### On the densities of states near the Fermi level of crystals that contain titanium

This table collects calculated values of densities of states near the Fermi level for 13 crystals that contain titanium. The calculations used PBE as implemented in FLEUR. The structures used here come from an earlier relaxation with LDA. The column of mean atomic masses is taken from the formulas rather than computed.

```
crystal,DOS within 0.2 eV of the Fermi level (states/eV per atom),mean atomic mass (u)
ZrTiN2 (P-6m2),0.26,42
TiNbAl6 (C2/m),0.32,38
Sr2TiRuO6 (P4/mmm),0.34,42
TiN (NiAs type),0.34,31
TiMoN2 (P6_3/mmc),0.41,43
TiAl2 (Cmmm),0.42,34
TiNbN2 (I4_1/amd),0.44,42
Ti2TaCu3 (P3m1),1.02,78
Ti3Pb (P6_3/mmc),1.07,88
Ti2Ga (P6_3/mmc),1.11,55
Ti3Hg (Cu3Au type),1.24,86
La2ScTi (Pmm2),1.52,93
TiNbCu4 (F-43m),1.66,66
```

Of all crystals in the table, TiNbCu4 has the highest density of states near the Fermi level, at 1.66 states/eV per atom. The lowest density of states near the Fermi level belongs to ZrTiN2, at 0.26 states/eV per atom. The density of states near the Fermi level and the mean atomic mass mostly rise together in this table. TiAl2 and ZrTiN2 form an exception. The density of states near the Fermi level of TiAl2 (0.42 states/eV per atom) is higher than that of ZrTiN2 (0.26 states/eV per atom). Even so, the mean atomic mass of TiAl2 (34 u) is lower than that of ZrTiN2 (42 u). A mean density of states near the Fermi level of 0.36 states/eV per atom holds for the 4 crystals that contain nitrogen. The rest have a mean of 0.97 states/eV per atom.